### Calculated longitudinal speed of sound, Debye temperature, Young's modulus and minimum optical phonon frequency of crystals that contain nitrogen

Here the longitudinal speed of sound, Debye temperature, Young's modulus and minimum optical phonon frequency of 13 crystals that contain nitrogen are shown. Each value was calculated in SevenNet, with SevenNet-l3i5 as the method.

```
crystal             longitudinal speed of sound (km/s)  elastic Debye temperature (K)  Young's modulus (GPa)  min. optical phonon at Γ (cm⁻¹)
VWCN (Pmm2)                                      7.352                          620.4                  457.5                              143
TaNb2CN2 (Cm)                                    7.094                          586.9                  401.1                              141
Hf3Ti5N8 (P4/mmm)                                7.137                          590.7                  342.6                               97
CrW7N8 (P3m1)                                    5.043                          443.1                  314.5                               55
Zr3HfN4 (P4/mmm)                                 6.865                          539.8                  312.9                              100
ZrHfVN3 (Imm2)                                   6.547                          506.4                  274.2                              128
TaPbNO2 (P4/mmm)                                 5.607                          430.6                  260.7                             −255
ScAlGaN3 (Imm2)                                  8.273                          681.9                  257.6                              103
HfMo2N3 (P6_3/mmc)                               5.434                          446.2                  238.4                               44
CrW3MoN5 (P3m1)                                  5.975                          378.1                  208.4                               23
Zr3Ge3N8 (C2)                                    6.333                          457.2                  151.4                               75
Hf2GeN4 (P2_1/m)                                 4.811                          311.3                  109.5                               75
YGaN2 (Pmc2_1)                                   5.795                          340.5                   89.5                               87
```

The minimum optical phonon frequency ranges from −255 cm⁻¹ for TaPbNO2 to 143 cm⁻¹ for VWCN. When the crystals are compared in pairs, the one with the higher minimum optical phonon frequency usually also has the higher longitudinal speed of sound. The trend does not hold everywhere. Compared with CrW3MoN5, Hf2GeN4 has a higher minimum optical phonon frequency (75 cm⁻¹ against 23 cm⁻¹), but its longitudinal speed of sound is lower (4.811 km/s against 5.975 km/s). A negative entry in this phonon table should be read as an imaginary frequency. When an imaginary frequency is found, the structure is taken to be unstable in this form. It should be kept in mind that such calculations cannot tell whether every crystal listed here can actually be made. Some are known only from calculations.